**Shear modulus, Drude plasma energy and elastic constant C33 of crystals that contain aluminium**

Calculations with PBEsol in VASP supply the shear modulus, Drude plasma energy and elastic constant C33 of 7 crystals that contain aluminium, which the following table sets side by side.

```json
[
  {"crystal": "V2AlC", "structure": "R-3m", "shear modulus (GPa)": 75, "Drude plasma energy (eV)": 3.796, "C33 (GPa)": 328},
  {"crystal": "TiNbAl2", "structure": "I-4m2", "shear modulus (GPa)": 68, "Drude plasma energy (eV)": 3.821, "C33 (GPa)": 252},
  {"crystal": "TiAl4Cu", "structure": "I4/mmm", "shear modulus (GPa)": 44, "Drude plasma energy (eV)": 4.077, "C33 (GPa)": 186},
  {"crystal": "TaAlCoCu", "structure": "P4mm", "shear modulus (GPa)": 85, "Drude plasma energy (eV)": 4.573, "C33 (GPa)": 258},
  {"crystal": "AlCo2Ir", "structure": "P4/mmm", "shear modulus (GPa)": 122, "Drude plasma energy (eV)": 5.220, "C33 (GPa)": 269},
  {"crystal": "Al3Cu2Ru", "structure": "P4/mmm", "shear modulus (GPa)": 86, "Drude plasma energy (eV)": 5.509, "C33 (GPa)": 228},
  {"crystal": "Al3Ni2Rh", "structure": "P-3m1", "shear modulus (GPa)": 56, "Drude plasma energy (eV)": 6.233, "C33 (GPa)": 349}
]
```

The Drude plasma energy ranges from 3.796 eV for V2AlC up to 6.233 eV for Al3Ni2Rh. The shear modulus and the Drude plasma energy show no clear relation in this table.